**Minimum direct gap and mean nearest-neighbour distance across crystals that contain antimony**

The table lists minimum direct gap and mean nearest-neighbour distance for 9 crystals that contain antimony, calculated with PBE in VASP.

```
crystal            minimum direct gap (eV)  mean nearest-neighbour distance (Å)
Sr6BiSbN2 (Fm-3m)                    0.265                               2.8350
Al3SbAs2 (Cm)                        0.630                               2.5166
CuSbSe2 (Pnma)                       0.631                               2.4777
Al8GaInSb10 (Cm)                     0.740                               2.7016
VGaSb4S10 (Cm)                       0.764                               2.3648
TaSn2SbO6 (I4/m)                     1.157                               2.1480
LaSc2SbO6 (R32)                      1.181                               2.1433
Ta3SbO10 (P4mm)                      1.500                               1.9170
Na2NbSbO6 (R-3)                      2.609                               2.0714
```

Mean nearest-neighbour distance and minimum direct gap tend to move in opposite directions: where mean nearest-neighbour distance is larger, minimum direct gap is usually smaller. Compare Al8GaInSb10 and Al3SbAs2: mean nearest-neighbour distance is 2.7016 Å and 2.5166 Å, minimum direct gap is 0.740 eV and 0.630 eV. So Al8GaInSb10 has the larger mean nearest-neighbour distance but the larger minimum direct gap. The 4 crystals that contain oxygen have a mean minimum direct gap of 1.612 eV. The others average 0.606 eV.